# Computed change in volume per atom and distance to the site's neighbours for point defects in crystals that contain nitrogen

Below are 8 point defects in crystals that contain nitrogen with their change in volume per atom and distance to the site's neighbours, each calculated with optPBE-vdW using VASP.

```json
[
  {"crystal": "Ta4Nb4CN3", "crystal structure": "P3m1", "defect": "Sb-doped, cell of 48 atoms", "change in volume (%)": 1.217, "mean distance to neighbours (Å)": 2.717},
  {"crystal": "HfN", "crystal structure": "rock salt", "defect": "Au-doped, cell of 54 atoms", "change in volume (%)": 0.900, "mean distance to neighbours (Å)": 2.459},
  {"crystal": "Ta4N5", "crystal structure": "I4/m", "defect": "P-doped, cell of 36 atoms", "change in volume (%)": 2.883, "mean distance to neighbours (Å)": 2.329},
  {"crystal": "MoN", "crystal structure": "P6_3/mmc", "defect": "H-doped, cell of 32 atoms", "change in volume (%)": -0.315, "mean distance to neighbours (Å)": 2.178},
  {"crystal": "Ti2GaN", "crystal structure": "P6_3/mmc", "defect": "25% C", "change in volume (%)": 1.379, "mean distance to neighbours (Å)": 2.106},
  {"crystal": "Si3N4", "crystal structure": "P31c", "defect": "Pt-doped, cell of 28 atoms", "change in volume (%)": 3.057, "mean distance to neighbours (Å)": 2.022},
  {"crystal": "BN", "crystal structure": "zinc blende", "defect": "Pb-doped, cell of 54 atoms", "change in volume (%)": 6.789, "mean distance to neighbours (Å)": 2.011},
  {"crystal": "Al6C3N2", "crystal structure": "R-3m", "defect": "Ga-doped, cell of 44 atoms", "change in volume (%)": 0.330, "mean distance to neighbours (Å)": 1.951}
]
```

The change in volume per atom and the distance to the site's neighbours show no clear relation in this table. Of all entries, Pb-doped BN has the largest change in volume per atom (6.789 %) and H-doped MoN the smallest change in volume per atom (-0.315 %).